The table lists 15 crystals of three elements together with their density of states near the Fermi level, Debye temperature and volume per atom, calculated with PBE in GPAW.

| crystal | structure | DOS within 0.2 eV of the Fermi level (states/eV per atom) | elastic Debye temperature (K) | volume per atom (Å³) |
|---|---|---|---|---|
| RuWGe2 | Heusler | 1.2 | 248 | 14.80 |
| RuWSi2 | Heusler | 0.9 | 331 | 13.56 |
| Ta2CoMo | Heusler | 0.7 | 346 | 15.72 |
| MoSiAs | P4/nmm | 0.6 | 456 | 15.58 |
| Al2CoCu | Heusler | 0.5 | 471 | 12.49 |
| LiMgAl | half-Heusler | 0.5 | 228 | 20.88 |
| TiTaGe2 | Amm2 | 0.5 | 283 | 16.70 |
| Cu2PdPt | C2/m | 0.5 | 313 | 13.95 |
| Hg2SeS | R-3m | 0.5 | 161 | 23.04 |
| MoPbO3 | cubic perovskite | 0.4 | 333 | 12.97 |
| ZrTaB2 | R-3m | 0.4 | 509 | 13.30 |
| AlInO3 | cubic perovskite | 0.3 | 559 | 10.33 |
| LiMg2Zn | Heusler | 0.3 | 420 | 18.17 |
| LiMgPd2 | Heusler | 0.2 | 304 | 14.90 |
| RbHgBr3 | cubic perovskite | 0.1 | 130 | 36.06 |

The highest Debye temperature in the table belongs to AlInO3, with 559 K, and the lowest to RbHgBr3, with 130 K. The volume per atom and the Debye temperature tend to move in opposite directions across the table. Of LiMg2Zn and RuWGe2, it is LiMg2Zn that has the larger volume per atom (18.17 Å³, against 14.80 Å³ for RuWGe2). Its Debye temperature, however, is higher: 420 K against 248 K. Although the volume per atom of RuWSi2 (13.56 Å³) is close to that of ZrTaB2 (13.30 Å³), their Debye temperature differs markedly: 331 K against 509 K.